### Sheets that contain tantalum: density of states near the Fermi level and work function

Using VASP and optB86b-vdW, we calculated the density of states near the Fermi level and work function of 10 sheets that contain tantalum, and the table that follows lists them for each crystal. All calculations start from structures that were relaxed with PBE+D3(BJ) in a previous step.

| crystal | form | DOS within 0.2 eV of the Fermi level (states/eV per atom) | work function (eV) |
|---|---|---|---|
| Ta2PdSe5 | 2 layers | 0.185 | 5.2 |
| TaW3S8 | 2 layers | 0.315 | 5.9 |
| Zr3TaSe8 | single layer | 0.323 | 5.2 |
| ZrHfTaSe6 | 2 layers | 0.327 | 5.1 |
| TaSnSe4 | 2 layers | 0.404 | 5.5 |
| TaSnSe2S2 | 2 layers | 0.409 | 5.6 |
| TaWS4 | 2 layers | 0.449 | 6.0 |
| HfTaTe2S2 | 2 layers | 0.510 | 4.8 |
| TaSe2 | single layer | 0.618 | 4.8 |
| TaS2 | 2 layers | 0.747 | 6.1 |

A mean work function of 5.7 eV is found for the 5 crystals that contain sulfur, against 5.2 eV for all the others. The density of states near the Fermi level and the work function do not appear to be related in any clear way for these crystals.